Band gap and mean nearest-neighbour distance for a set of sheets that contain gallium

Here are calculated values for 11 sheets that contain gallium, covering band gap and mean nearest-neighbour distance, obtained with PBE+D4 using CP2K.

| crystal | form | band gap (eV) | mean nearest-neighbour distance (Å) |
|---|---|---|---|
| Ga2Te3 | single layer | 0.000 | 2.775 |
| GaAgSeS | single layer | 0.000 | 2.462 |
| GaTlSeS | single layer | 0.408 | 2.541 |
| Ga2Bi2Te2SeS3 | single layer | 0.508 | 2.645 |
| Ga2TeSe | single layer | 1.241 | 2.510 |
| GaInSeS | single layer | 1.259 | 2.516 |
| Ga4TeSe2S | single layer | 1.397 | 2.453 |
| GaS | 2 layers | 2.025 | 2.342 |
| GaSe | single layer | 2.058 | 2.462 |
| GaN | single layer | 2.208 | 1.855 |
| AlGaCl6 | 2 layers | 3.734 | 2.340 |

Of all the entries, Ga2Te3 shows the largest mean nearest-neighbour distance (2.775 Å) and GaN the smallest (1.855 Å). As a rough rule in this table, the mean nearest-neighbour distance is smaller for crystals whose band gap is larger, although not every pair follows it. This does not hold for Ga2Bi2Te2SeS3 and GaAgSeS: the band gap of Ga2Bi2Te2SeS3 is larger (0.508 eV compared with 0.000 eV), but its mean nearest-neighbour distance is larger, 2.645 Å against 2.462 Å.